Calculated volume per atom, density and density of states near the Fermi level for crystals that contain niobium

This table holds calculated volume per atom, density and density of states near the Fermi level for 9 crystals that contain niobium. The method is r2SCAN, and the program is VASP. The column with the mean atomic mass needs no calculation. The formula fixes it.

| crystal | structure | volume per atom (Å³) | mean atomic mass (u) | density (g/cm³) | DOS within 0.2 eV of the Fermi level (states/eV per atom) |
|---|---|---|---|---|---|
| Ta2Nb3C5 | Immm | 11.21 | 70.07 | 10.382 | 0.3 |
| TiNbC2 | R-3m | 10.72 | 41.20 | 6.380 | 0.3 |
| Ta2NbC3 | P-6 | 12.18 | 81.81 | 11.152 | 0.6 |
| TaNbW2C4 | P2/m | 10.79 | 86.20 | 13.270 | 0.4 |
| NbW7 | P-4m2 | 16.41 | 172.47 | 17.450 | 0.4 |
| NbVPC | R3m | 12.68 | 46.71 | 6.115 | 0.6 |
| ZrHf2NbN4 | P4/mmm | 11.46 | 74.64 | 10.813 | 0.3 |
| Hf2NbCN2 | Imm2 | 11.53 | 81.65 | 11.755 | 0.3 |
| NbAlRu6 | P4/mmm | 14.15 | 90.79 | 10.655 | 1.2 |

The volume per atom ranges from 10.72 Å³ for TiNbC2 up to 16.41 Å³ for NbW7. Crystals with a higher density of states near the Fermi level mostly have a larger volume per atom too. TaNbW2C4 and Hf2NbCN2 go against this. TaNbW2C4 has the higher density of states near the Fermi level, 0.4 states/eV per atom to 0.3 states/eV per atom, while its volume per atom of 10.79 Å³ is smaller than the 11.53 Å³ of Hf2NbCN2.